Calculated maximum shift of a host atom and outward shift of the neighbours of point defects in crystals that contain germanium

This page collects calculated maximum shift of a host atom and outward shift of the neighbours for 11 point defects in crystals that contain germanium. The calculations were carried out in UPET 0.3.1 at the PET-OMat-S level.

<table>
<tr><th>crystal</th><th>crystal structure</th><th>defect</th><th>max. shift of a host atom (Å)</th><th>mean outward shift of neighbours (Å)</th></tr>
<tr><td>Si5Ge</td><td>I-4m2</td><td>Si-on-Ge antisite, cell of 30 atoms</td><td>0.0</td><td>-0.04</td></tr>
<tr><td>ZrSi3GeSnN8</td><td>R3m</td><td>Ge-on-Si antisite, cell of 28 atoms</td><td>0.1</td><td>0.07</td></tr>
<tr><td>BaLiAgGeSe4</td><td>I-4</td><td>Se-on-Ge antisite, cell of 32 atoms</td><td>0.2</td><td>0.15</td></tr>
<tr><td>MgGeN2</td><td>R3m</td><td>Ge-on-Mg antisite, cell of 28 atoms</td><td>0.2</td><td>-0.14</td></tr>
<tr><td>Ge3SnO8</td><td>P2</td><td>Ge vacancy (site 1 of 3), cell of 23 atoms</td><td>0.2</td><td>0.09</td></tr>
<tr><td>CaBe2Ge2</td><td>P4/nmm</td><td>Be-on-Ge antisite (4-fold site), cell of 30 atoms</td><td>0.2</td><td>-0.06</td></tr>
<tr><td>MgZnGe2O6</td><td>Pmc2_1</td><td>Zn vacancy, cell of 39 atoms</td><td>0.2</td><td>0.12</td></tr>
<tr><td>NiPdSiGe</td><td>Pm</td><td>Ge-on-Pd antisite (site 1 of 2), cell of 32 atoms</td><td>0.2</td><td>0.07</td></tr>
<tr><td>Mg2SiGeN4</td><td>Pc</td><td>Mg vacancy (site 1 of 2), cell of 31 atoms</td><td>0.3</td><td>0.18</td></tr>
<tr><td>ZrSi2Ge3N8</td><td>R-3m</td><td>Si vacancy, cell of 27 atoms</td><td>0.3</td><td>0.26</td></tr>
<tr><td>Si5Ge5Pb2</td><td>P3m1</td><td>Si vacancy (site 5 of 5), cell of 35 atoms</td><td>0.5</td><td>-0.43</td></tr>
</table>

Between outward shift of the neighbours and maximum shift of a host atom, no clear connection can be made out for these crystals.